Crystals of three elements: Debye temperature, elastic constant C12 and volume per atom

For 16 crystals of three elements, we calculated Debye temperature, elastic constant C12 and volume per atom with PET-MAD-S 1.6, using UPET. The results are given in the following table.

```
crystal            elastic Debye temperature (K)  C12 (GPa)  volume per atom (Å³)
W2MoN3 (P-62m)                             460.5      196.9                10.104
Hf4TiN5 (I4/mmm)                           483.7      206.4                11.293
Sc3InN4 (I4/mmm)                           731.6      103.6                11.662
Zr3Nb2C5 (I4/mmm)                          695.8      163.7                12.259
Ge5PbC6 (P3m1)                             592.2       84.6                12.936
V4MoSi3 (I4/mcm)                           611.3       97.9                13.269
InPt6As (P4/mmm)                           195.5      182.2                15.797
SrAgN (P4_2/mmc)                           312.9       52.9                19.738
Al5As3P2 (R3m)                             430.7       44.0                21.936
Al7As6P (R3m)                              397.4       42.7                22.565
Ga4SbAs3 (P-43m)                           304.4       41.6                24.298
CdGeAs2 (I-42d)                            262.8       49.6                25.269
In2TeS (R-3m)                              204.6       37.1                26.298
Zn5Te4S (R3m)                              241.6       33.1                26.692
Na6BiSb (P-6m2)                            196.0       15.8                29.880
K4CdAs2 (R-3m)                             158.7       10.5                38.396
```

When the crystals are compared pairwise, the one with the higher elastic constant C12 mostly has the smaller volume per atom. Not every pair follows the rule. For InPt6As the elastic constant C12 is 182.2 GPa and for Sc3InN4 it is 103.6 GPa, yet the volume per atom of InPt6As (15.797 Å³) is larger than that of Sc3InN4 (11.662 Å³). The mean elastic constant C12 is 66.9 GPa for the crystals outside the group of 4 that contain nitrogen, and 139.9 GPa within that group. The elastic constant C12 ranges from 10.5 GPa for K4CdAs2 to 206.4 GPa for Hf4TiN5.